### Elastic constant C44, Young's modulus and elastic constant C33 of crystals of space group P4/mmm

The elastic constant C44, Young's modulus and elastic constant C33 of 13 crystals of space group P4/mmm in this table come from PBEsol calculations in VASP.

```
crystal    C44 (GPa)  Young's modulus (GPa)  C33 (GPa)
Hf3TiN4       132.04                 436.14      623.6
ScAlN2        201.35                 422.71      404.7
Ta3AlRu2       85.35                 224.91      262.9
Co2NiAg       113.04                 213.32      258.8
AlNi          127.61                 206.01      232.3
NaLaZr2O6      55.71                 201.69      341.6
Ti3Al2W        89.84                 171.34      184.7
HfNbGe2        24.65                 145.57      340.6
Mn2ZnNi       115.00                 141.47      134.9
SrAgO2         28.25                 136.85      138.8
MgInHC         42.98                 132.83      218.2
LiSb            5.67                  39.21       64.6
K2IBr           4.02                  17.69       32.4
```

A higher Young's modulus is mostly found in crystals whose elastic constant C33 is higher. HfNbGe2 does not fit this trend. Its elastic constant C33 is higher than that of AlNi (340.6 GPa against 232.3 GPa), yet its Young's modulus is lower (145.57 GPa against 206.01 GPa). The highest Young's modulus belongs to Hf3TiN4 (436.14 GPa), the lowest to K2IBr (17.69 GPa).